Work function and net spin moment per atom computed for films that contain nickel

This table lists the work function and net spin moment per atom of 10 films that contain nickel, calculated with PBEsol in Quantum ESPRESSO.

```
crystal           crystal structure                     film  work function (eV)  net moment per atom (μB)
FeCoNi(100)                    I4mm                    4.9 Å                4.58                     1.713
Co3Ni(001)                        –  14 Å, Ni at the surface                4.90                     1.416
MnNiSb(110)            half-Heusler                   10.3 Å                4.52                     1.334
Co2Ni2Cu(001)                     –  12 Å, Co at the surface                4.55                     0.948
MnNiTe2(10-10)                P-3m1                   10.4 Å                4.65                     0.840
CoNi2Cu2(110)                I4/mmm                    3.5 Å                4.94                     0.637
Ni2Rh3(001)                       –   9 Å, Ni at the surface                4.82                     0.431
NiAu(001)                      C2/m                    4.3 Å                5.37                     0.283
Ni2Au5Pd3(11-20)                  –   7 Å, Ni at the surface                5.05                     0.221
CoNi2Si3(010)                     –  10 Å, Co at the surface                5.01                     0.043
```

The net spin moment per atom and the work function broadly move in opposite directions: where the net spin moment per atom is larger, the work function is usually smaller. FeCoNi(100) and MnNiSb(110) run against the tendency: with a net spin moment per atom of 1.713 μB against 1.334 μB, FeCoNi(100) has the larger net spin moment per atom, whereas its work function, 4.58 eV against 4.52 eV, is larger. A second departure from the tendency appears in the comparison of Co3Ni(001) with Co2Ni2Cu(001). Here Co3Ni(001) has the larger net spin moment per atom (1.416 μB versus 0.948 μB), whereas its work function, 4.90 eV, is larger than the 4.55 eV computed for Co2Ni2Cu(001). Within the table, the net spin moment per atom is largest for FeCoNi(100), at 1.713 μB, and smallest for CoNi2Si3(010), at 0.043 μB.